## Survey of gap between filled and empty levels and maximum atomic spin moment across point defects in crystals that contain oxygen

The table lists 12 point defects in crystals that contain oxygen with their gap between filled and empty levels and maximum atomic spin moment. All values were calculated with PBE in GPAW 26.7.0. The crystal structures had been relaxed beforehand with r2SCAN.

\begin{tabular}{lrrrr}
\hline
crystal & crystal structure & defect & gap between filled and empty levels (eV) & max. spin moment of an atom (μB) \\
\hline
Mg4SiSnO8 & F-43m & 12.5\% P & 0.00 & 0.26 \\
Zn3TeO6 & R3 & Te vacancy, cell of 39 atoms & 0.00 & 0.43 \\
GeSn3O8 & R-3 & Sn vacancy, cell of 23 atoms & 0.00 & 0.39 \\
Mg5ZnO6 & P31m & Mg vacancy (site 2 of 2), cell of 35 atoms & 0.00 & 0.21 \\
Zr3HfO8 & Amm2 & Nb-doped, cell of 24 atoms & 0.00 & 0.71 \\
ZnH2O2 & – & H vacancy, sheet, cell of 34 atoms & 0.00 & 0.24 \\
Y2TaNbO8 & C2 & Hf-doped, cell of 24 atoms & 0.07 & 0.65 \\
BaSnO3 & cubic perovskite & 25\% Au & 0.31 & 0.45 \\
Na2MgC2O6 & R-3 & Pb-doped, cell of 44 atoms & 0.56 & 0.13 \\
TaNbO5 & P2/m & 5\% As & 0.56 & 0.31 \\
SiO2 & P3\_221 & N-doped, cell of 27 atoms & 0.87 & 0.29 \\
HfGe3O8 & Cmmm & 12.5\% N & 1.12 & 0.33 \\
\hline
\end{tabular}

For these crystals, the maximum atomic spin moment and the gap between filled and empty levels appear to be unrelated. At the top of the range lies Nb-doped Zr3HfO8, with a maximum atomic spin moment of 0.71 μB. At the bottom lies Pb-doped Na2MgC2O6, with 0.13 μB.